Density of states near the Fermi level, surface energy and mean nearest-neighbour distance of films with (001) faces from calculation

The table lists the density of states near the Fermi level, surface energy and mean nearest-neighbour distance of 11 films with (001) faces, calculated with r2SCAN in the unnamed code.

| crystal | crystal structure | film | DOS within 0.2 eV of the Fermi level (states/eV per atom) | surface energy (J/m²) | mean nearest-neighbour distance (Å) |
|---|---|---|---|---|---|
| W(001) | bcc | 11.1 Å | 0.837 | 4.4 | 2.681 |
| Ti2N(001) | rutile | 7.5 Å | 0.864 | 2.9 | 1.999 |
| HfVN2(001) | Pmmn | 15.3 Å | 0.473 | 2.6 | 2.123 |
| Nb4O5(001) | P4_2/nmc | 7.2 Å | 0.243 | 2.1 | 2.045 |
| NiSi(001) | Pnma | 14.0 Å | 0.378 | 2.0 | 2.260 |
| Ti(001) | fcc | 6.1 Å | 2.201 | 1.8 | 2.794 |
| Pd(001) | fcc | 5.9 Å | 2.126 | 1.8 | 2.742 |
| ZrN(001) | rock salt | 15.9 Å | 0.338 | 1.6 | 2.259 |
| Y(001) | fcc | 19.9 Å | 1.914 | 1.0 | 3.536 |
| Te(001) | Pm-3m | 6.4 Å | 0.739 | 0.3 | 3.156 |
| InAu3Sb2(001) | I4/mmm | 8.6 Å | 0.370 | 0.3 | 2.759 |

In general, the mean nearest-neighbour distance is smaller where the surface energy is higher. W(001) does not follow this tendency: its surface energy is higher than that of Nb4O5(001) (4.4 J/m² compared with 2.1 J/m²), yet its mean nearest-neighbour distance is larger (2.681 Å compared with 2.045 Å). In this set, Ti2N(001) has the smallest mean nearest-neighbour distance, 1.999 Å, and Y(001) the largest, 3.536 Å.